Calculated maximum shift of a host atom and defect formation energy of point defects in crystals that contain lanthanum

Consider the following 8 point defects in crystals that contain lanthanum. Their maximum shift of a host atom and defect formation energy were calculated using MACE 0.3.16 at the MACE-MPA-0+D3(BJ) level, and the results are given in the table.

```
crystal     crystal structure                                                                defect  max. shift of a host atom (Å)  defect formation energy (eV)
La3NbO7                  Cmcm                            O vacancy (next to 2 Nb), cell of 43 atoms                           0.13                           5.7
LaYAl2O6                  R32                                           Y vacancy, cell of 39 atoms                           0.28                          11.8
LaZnPO                 P4/nmm  O vacancy, −2.4% biaxial strain in the (001) plane, cell of 31 atoms                           0.16                           5.8
LaScSi2O7                  C2                             O vacancy (site 2 of 4), cell of 32 atoms                           0.33                           6.5
La4Se3O4                 Amm2                            La vacancy (site 2 of 3), cell of 32 atoms                           0.46                           9.1
NaLaBiI                P4/mmm                                          Bi vacancy, cell of 31 atoms                           0.09                           2.6
BaLaAlO4                 I4mm                             O vacancy (site 1 of 3), cell of 34 atoms                           0.21                           6.0
La3CuGeSe7               P6_3                                     Cu interstitial, cell of 25 atoms                           0.18                           0.8
```

As a general tendency, where the defect formation energy is higher, the maximum shift of a host atom is larger too. Compare the O vacancy in La3NbO7 with the Cu interstitial in La3CuGeSe7. The defect formation energy of the O vacancy in La3NbO7 is higher (5.7 eV against 0.8 eV), while its maximum shift of a host atom is smaller (0.13 Å against 0.18 Å). Looking down the defect formation energy column, the values run from 0.8 eV for the Cu interstitial in La3CuGeSe7 up to 11.8 eV for the Y vacancy in LaYAl2O6.

All defects are taken as neutral, with energies referred to atoms exchanged with the pure elements.